Values of band gaps for 9 crystals that contain molybdenum follow. They were calculated with PBEsol in Elk. All calculations used structures relaxed earlier with PBE+D3(BJ). The formula alone gives the mean atomic mass. It is not a calculated result.

| crystal | structure | band gap (eV) | mean atomic mass (u) |
|---|---|---|---|
| Mo2Te3Se | P3m1 | 0.422 | 109 |
| MoTeSe | P-3m1 | 0.297 | 101 |
| MoTeS | P6_3mc | 0.327 | 85 |
| WMoSe2S2 | P3m1 | 0.681 | 84 |
| Mo2TeSeS2 | P3m1 | 0.311 | 77 |
| W3MoS8 | P-6m2 | 0.774 | 75 |
| MoSeS | R3m | 0.624 | 69 |
| MoSeS | P6_3mc | 0.633 | 69 |
| NbMoSe2S2 | P3m1 | 0.000 | 68 |

W3MoS8 has the largest band gap (0.774 eV), NbMoSe2S2 the smallest band gap (0.000 eV). Across the table, band gap and mean atomic mass vary without a clear relation.